For each of 8 crystals that contain mercury, the elastic constant C13, Debye temperature and mean nearest-neighbour distance were calculated using PBE as implemented in VASP, and the results are collected in the following table.

```
crystal,structure,C13 (GPa),elastic Debye temperature (K),mean nearest-neighbour distance (Å)
HgSiPN,P3m1,49,328.7,2.0029
HgSiAsN,P3m1,38,277.5,2.0394
Be2HgTe2Se,I-4m2,40,238.5,2.4670
HgSiSbN,P3m1,30,222.4,2.1094
Cd2Hg2SeS3,P3m1,34,177.0,2.5966
HgSiBiN,P3m1,26,159.6,2.1400
Hg5Te3Se2,I-4m2,32,135.0,2.7962
Hg4Te2SeS,P3m1,25,134.6,2.7319
```

Across the table, the elastic constant C13 is highest for HgSiPN (49 GPa) and lowest for Hg4Te2SeS (25 GPa). In most cases, a crystal whose Debye temperature is higher also has an elastic constant C13 that is higher. The trend does not hold for HgSiAsN and Be2HgTe2Se. The Debye temperature is higher for HgSiAsN (277.5 K) than for Be2HgTe2Se (238.5 K), but the elastic constant C13 of HgSiAsN, 38 GPa, is lower than the 40 GPa of Be2HgTe2Se. No conclusion about the synthesis of these crystals can be drawn from calculations of this type, and some of the structures exist only on paper.